Calculated transverse speed of sound, minimum direct gap and Grüneisen parameter of crystals of space group I4/mmm

The table below lists the transverse speed of sound, minimum direct gap and Grüneisen parameter of 6 crystals of space group I4/mmm, all calculated with PBEsol in VASP 6.6.1.

| crystal | transverse speed of sound (km/s) | minimum direct gap (eV) | Grüneisen parameter at 300 K |
|---|---|---|---|
| Sc2GaN3 | 5.268 | 0.38 | 2.68 |
| Cs2HgO2 | 1.274 | 2.22 | 1.54 |
| Ba2ZrO4 | 3.098 | 3.17 | 1.95 |
| Rb2HgO2 | 1.493 | 2.12 | 1.45 |
| K2HgO2 | 1.796 | 2.19 | 1.43 |
| Sc2InN3 | 4.751 | 0.46 | 1.86 |

On the whole, the Grüneisen parameter and the transverse speed of sound go up together: a larger Grüneisen parameter tends to come with a higher transverse speed of sound. Cs2HgO2 and K2HgO2 do not follow this. The Grüneisen parameter of Cs2HgO2 is larger (1.54 versus 1.43), but its transverse speed of sound of 1.274 km/s is lower than the 1.796 km/s of K2HgO2. The largest Grüneisen parameter in the table belongs to Sc2GaN3 (2.68), the smallest Grüneisen parameter to K2HgO2 (1.43). Averaged over the 3 crystals that contain mercury, the Grüneisen parameter is 1.47. For the rest it is 2.16.